## Films with (11-20) faces that contain carbon, work function and density of states near the Fermi level

Calculated work function and density of states near the Fermi level of 9 films with (11-20) faces that contain carbon are given below. Method: r2SCAN. Program: the unnamed code. Before these calculations, all structures had been relaxed with PBEsol.

```
crystal           crystal structure                    film  work function (eV)  DOS within 0.2 eV of the Fermi level (states/eV per atom)
TaNbC(11-20)                      –  9 Å, Ta at the surface               3.446                                                       0.53
HfTaC2(11-20)                  R-3m                   4.8 Å               3.764                                                       0.39
TiWC2(11-20)                   R-3m                   4.6 Å               4.235                                                       0.44
TiV3Al2C2(11-20)               P3m1                   7.3 Å               3.644                                                       0.59
TiTaCN(11-20)                   R3m                   6.1 Å               3.788                                                       0.39
HfTaNbC3(11-20)                P3m1                   8.0 Å               3.680                                                       0.33
Ti2InC(11-20)              P6_3/mmc                   7.8 Å               3.376                                                       0.77
TaSiC2(11-20)                   R3m                   8.0 Å               4.154                                                       0.21
Si9C(11-20)                     R3m                   5.5 Å               5.134                                                       0.30
```

The table shows a tendency toward a smaller work function in crystals with a higher density of states near the Fermi level. The tendency does not hold for TiWC2(11-20) and HfTaNbC3(11-20). Although the density of states near the Fermi level of TiWC2(11-20) (0.44 states/eV per atom) is higher than that of HfTaNbC3(11-20) (0.33 states/eV per atom), its work function (4.235 eV) is larger than that of HfTaNbC3(11-20) (3.680 eV).